### Change in volume per atom and distance to the site's neighbours for a set of selenium-doped crystals that contain phosphorus

For each of 7 selenium-doped crystals that contain phosphorus, change in volume per atom and distance to the site's neighbours are given. These were obtained with SevenNet-0+D3(BJ), run in SevenNet.

| crystal | crystal structure | defect | change in volume (%) | mean distance to neighbours (Å) |
|---|---|---|---|---|
| Al2AsP | P-4m2 | Se-doped, cell of 32 atoms | 0.4 | 2.48 |
| Al2GaInP4 | R3m | Se-doped, cell of 32 atoms | 0.6 | 2.50 |
| Ga7InP8 | I-4m2 | Se-doped, cell of 32 atoms | 0.9 | 2.53 |
| Ga4SbAs2P | P3m1 | Se-doped, cell of 32 atoms | 1.0 | 2.54 |
| Al2B2AsPN2 | P-6m2 | Se-doped, cell of 32 atoms | 1.3 | 1.94 |
| In3As2P | Pmm2 | Se-doped, cell of 24 atoms | 1.3 | 2.72 |
| AlGa3P2N2 | P3m1 | Se-doped, cell of 32 atoms | 6.2 | 2.50 |

In this table, the distance to the site's neighbours does not follow the change in volume per atom in any clear way. A mean distance to the site's neighbours of 2.35 Å is found for the 4 crystals that contain aluminium, against 2.60 Å for the rest. The largest distance to the site's neighbours is found for Se-doped In3As2P (2.72 Å), the smallest for Se-doped Al2B2AsPN2 (1.94 Å).